# Table of formation energy and minimum direct gap for crystals of space group P-3m1

We use VASP 6.6.1 to calculate, with r2SCAN, the formation energy and minimum direct gap of 10 crystals of space group P-3m1. The table collects the results.

| crystal | formation energy (eV/atom) | minimum direct gap (eV) |
|---|---|---|
| Zr2HfO6 | -3.7795 | 4.222 |
| Hf2CN4 | -1.3909 | 3.084 |
| YAl2BiO6 | -2.8507 | 2.868 |
| Ba3SeS2 | -2.4147 | 2.614 |
| SiCO4 | -1.5220 | 2.292 |
| Ba2CaSn3O9 | -2.4495 | 2.138 |
| GaIn2N3 | 0.0198 | 1.065 |
| Pb3TeSe2 | -0.6182 | 0.809 |
| Na2PtC2 | -0.1926 | 0.501 |
| Ge2PbSe3 | -0.3033 | 0.170 |

On the whole, the crystals with the higher formation energy have the smaller minimum direct gap. The tendency fails for Hf2CN4 against Ba2CaSn3O9: the formation energy of Hf2CN4 is higher (-1.3909 eV/atom versus -2.4495 eV/atom), and still its minimum direct gap is larger (3.084 eV versus 2.138 eV). The minimum direct gap is largest for Zr2HfO6 and smallest for Ge2PbSe3: 4.222 eV against 0.170 eV. The mean minimum direct gap comes to 2.880 eV for the 4 crystals that contain oxygen, against 1.374 eV for the rest.